**Minimum optical phonon frequency, bulk modulus and mean nearest-neighbour distance of crystals of space group P6_3mc**

The table that follows gathers 18 crystals of space group P6_3mc together with their minimum optical phonon frequency, bulk modulus and mean nearest-neighbour distance. The values are not measured but calculated, with PET-MAD-S 1.6 as implemented in UPET.

```
crystal,min. optical phonon at Γ (cm⁻¹),bulk modulus (GPa),mean nearest-neighbour distance (Å)
LuPdGe,86.2,106.28,2.66
SiC,191.0,205.86,1.89
Al5PC3,54.8,129.96,2.04
ScAuC,-570.5,106.73,2.35
Ti2MoSiC2,79.8,186.82,2.20
MgBeSe2,-96.4,54.12,2.32
SiGe,64.6,77.86,2.40
BeAgSb,33.4,55.55,2.47
VSiC2,125.2,218.17,1.91
NaCdP,32.8,31.76,2.65
Ti2WSiC2,65.6,194.22,2.20
NaHgP,20.9,29.50,2.65
WSiC2,68.4,240.28,1.91
CsSnAs,34.0,22.85,3.02
NbMoCN,110.4,272.20,2.19
ScGaAu,72.5,91.47,2.68
TiGeC2,94.3,161.16,1.98
MgZnSe2,37.9,52.87,2.49
```

Looking down the table, I see that the crystals with a higher bulk modulus mostly show a smaller mean nearest-neighbour distance. A counterexample: LuPdGe (bulk modulus 106.28 GPa, mean nearest-neighbour distance 2.66 Å) and MgBeSe2 (bulk modulus 54.12 GPa, mean nearest-neighbour distance 2.32 Å). The bulk modulus of LuPdGe is higher, yet its mean nearest-neighbour distance is larger. ScGaAu and MgZnSe2 also run against the tendency: the bulk modulus is 91.47 GPa for ScGaAu and 52.87 GPa for MgZnSe2, yet the mean nearest-neighbour distance is 2.68 Å for ScGaAu and 2.49 Å for MgZnSe2, so the mean nearest-neighbour distance of ScGaAu is larger. In the table of phonon frequencies, a negative entry stands for an imaginary frequency. Where one appears, I take it to mean that the structure is not stable in this form.